# Films with (0001) faces: electron affinity and band gap

The following table covers 10 films with (0001) faces and gives their electron affinity and band gap as calculated with LDA in SIESTA.

| crystal | crystal structure | film | electron affinity (eV) | band gap (eV) |
|---|---|---|---|---|
| GeO2(0001) | P3_121 | 11.2 Å | 5.59 | 2.793 |
| In2O3(0001) | R-3c | 12.1 Å | 5.50 | 1.335 |
| Si3N4(0001) | P6_3/m | 4.4 Å | 4.81 | 1.192 |
| Rh2O3(0001) | R-3c | 9.3 Å | 4.75 | 0.377 |
| Sb(0001) | R-3m | 3.7 Å | 4.28 | 0.883 |
| Ge5S4O6(0001) | – | 10 Å, S at the surface | 4.24 | 1.283 |
| Mg3Zn2O5(0001) | – | 11 Å, Zn at the surface | 3.95 | 2.256 |
| Na3Bi(0001) | P6_3/mmc | 9.6 Å | 2.41 | 0.229 |
| MgO(0001) | – | 11 Å, Mg at the surface | 2.30 | 3.385 |
| Na3P(0001) | P6_3/mmc | 8.8 Å | 1.77 | 0.683 |

In this set the band gap does not follow the electron affinity in any clear way. GeO2(0001) tops the table in electron affinity with 5.59 eV. Na3P(0001) sits at the bottom with 1.77 eV. Similar electron affinities, 5.59 eV for GeO2(0001) and 5.50 eV for In2O3(0001), go with distinct band gaps, 2.793 eV and 1.335 eV.